## Crystals that contain zirconium: transverse speed of sound, Young's modulus, bulk modulus and maximum zone-centre phonon frequency without LO shift

This entry collects calculated values of the transverse speed of sound, Young's modulus, bulk modulus and maximum zone-centre phonon frequency without LO shift for 19 crystals that contain zirconium. All calculations were carried out in LAMMPS at the rigid-ion Morse level.

```
crystal	transverse speed of sound (km/s)	Young's modulus (GPa)	bulk modulus (GPa)	max. phonon at Γ, no LO shift (cm⁻¹)
ZrSi2GeO8 (P-1)	5.26	356	284.00	998
Zr4GeO10 (R-3m)	4.69	356	295.14	778
ZrSi2GeO8 (C2/m)	5.18	349	292.04	993
ZrGeO4 (Cmmm)	4.87	349	274.65	956
Zr3GeO8 (R-3m)	4.56	339	293.11	768
ZrTi3O8 (Cmmm)	5.34	328	234.14	918
Zr6SiGeO16 (C2)	4.56	302	245.95	932
Zr3GeO8 (Pmmm)	4.51	292	267.80	1015
BaZrO3 (cubic perovskite)	4.10	262	180.50	815
SrZrO3 (cubic perovskite)	4.39	256	181.71	872
BaSrZrGeO6 (F-43m)	3.92	244	186.64	909
Ba3ZrSn2O9 (Cmmm)	3.74	240	162.02	856
MgZr2O5 (Cmcm)	3.99	180	161.63	899
ZrTiCo2O6 (R3)	3.49	166	146.23	788
CaZrO3 (R-3)	3.77	160	142.21	760
Ba2Zr2Ti3O12 (R-3)	3.26	147	138.09	813
ZrZnO3 (R-3)	2.88	130	148.19	787
Sr6ZrO8 (Fm-3m)	2.95	102	70.86	682
Sr4ZrO6 (R-3c)	2.58	86	73.48	738
```

A tendency can be seen for the maximum zone-centre phonon frequency without LO shift to be higher in those crystals whose transverse speed of sound is higher. The tendency does not hold for Zr4GeO10 and BaSrZrGeO6. With a transverse speed of sound of 4.69 km/s, Zr4GeO10 exceeds BaSrZrGeO6 (3.92 km/s) in this respect, but its maximum zone-centre phonon frequency without LO shift of 778 cm⁻¹ is lower than that of BaSrZrGeO6, which is 909 cm⁻¹. Among the crystals listed, Zr3GeO8 (Pmmm) has the highest maximum zone-centre phonon frequency without LO shift, at 1015 cm⁻¹, and Sr6ZrO8 the lowest, at 682 cm⁻¹.